This table holds calculated shear modulus and Debye temperature for 12 crystals that contain selenium. The method was PBE, run in the unnamed code.

```
crystal,shear modulus (GPa),elastic Debye temperature (K)
GeSnTeSe (R3m),21,205.11
Mg3Cd3Se5S (P3m1),16,213.10
Cd2TeSe (R3m),14,167.23
Hf4SeS7 (R3m),29,252.35
MgZnSe2 (P4/mmm),36,324.44
InAgSe2 (I-42d),14,174.63
Zn2Hg2SeS3 (P3m1),20,210.82
AlCuSe2 (I-42d),29,294.63
ZnCd2HgSe4 (Cm),17,184.56
Sc4Se3O3 (R32),39,384.15
ZnHg3Se4 (P-43m),16,164.27
Cd2SeS (R-3m),30,259.00
```

Of the crystals listed, 3 contain mercury. Their shear modulus averages 18 GPa, against 25 GPa for the others. Crystals with a higher Debye temperature mostly have a higher shear modulus as well. Check Mg3Cd3Se5S and GeSnTeSe for yourself. Mg3Cd3Se5S has the higher Debye temperature (213.10 K, against 205.11 K for GeSnTeSe), yet its shear modulus (16 GPa) is lower than that of GeSnTeSe (21 GPa).